**Calculated values of density and mean nearest-neighbour distance across crystals of space group I4/mmm**

For 9 crystals of space group I4/mmm, we report the density and mean nearest-neighbour distance as obtained from calculations with MS2, run in VASP. The column with the mean atomic mass is taken from the formula of each crystal rather than from the calculations.

| crystal | mean atomic mass (u) | density (g/cm³) | mean nearest-neighbour distance (Å) |
|---|---|---|---|
| TlPd3 | 130.9 | 13.443 | 2.803 |
| Bi2SeO2 | 105.8 | 9.582 | 2.509 |
| BaRh2P2 | 81.0 | 6.893 | 2.550 |
| WSi2 | 80.0 | 9.971 | 2.595 |
| Sb2SeO2 | 70.9 | 7.142 | 2.426 |
| Cu | 63.5 | 9.446 | 2.441 |
| As2SeO2 | 52.2 | 6.200 | 2.283 |
| P2SeO2 | 34.6 | 4.637 | 2.184 |
| CrN | 33.0 | 6.153 | 2.062 |

Across the table, crystals with a larger mean nearest-neighbour distance tend to have a higher mean atomic mass as well, although the trend is not strict. An example that runs the other way is WSi2, whose mean nearest-neighbour distance of 2.595 Å is larger than the 2.509 Å of Bi2SeO2, while its mean atomic mass, 80.0 u, is lower than the 105.8 u found for Bi2SeO2. Of all entries, TlPd3 has the largest mean nearest-neighbour distance, at 2.803 Å, while CrN has the smallest mean nearest-neighbour distance, at 2.062 Å.